Computed formation energy and lattice parameter c of selected crystals of space group P2_1 that contain nitrogen

For 7 crystals of space group P2_1 that contain nitrogen, the table reports the formation energy and lattice parameter c, computed at the r2SCAN level in the unnamed plane-wave code.

\begin{tabular}{lrr}
\hline
crystal & formation energy (eV/atom) & c (Å) \\
\hline
Mg2SiSnN4 & -0.90 & 6.7124 \\
Mg2SiGeN4 & -1.05 & 6.5351 \\
HfSiN2O & -1.99 & 5.9342 \\
TiSiN2O & -1.89 & 5.6520 \\
ZnH4SeN2 & -0.30 & 7.1964 \\
ZnTeH4N2 & -0.23 & 7.3838 \\
ZrSiN2O & -1.95 & 5.9861 \\
\hline
\end{tabular}

The lattice parameter c ranges from 5.6520 Å for TiSiN2O to 7.3838 Å for ZnTeH4N2. Crystals with a higher formation energy tend to have a larger lattice parameter c as well, although the relation is not strict. The tendency does not hold for TiSiN2O and HfSiN2O. Although the formation energy of TiSiN2O is higher (-1.89 eV/atom compared with -1.99 eV/atom), its lattice parameter c, 5.6520 Å, is smaller than that of HfSiN2O, 5.9342 Å. The data set includes crystals that exist only on paper. Whether each of them can be made is not something these calculations reveal.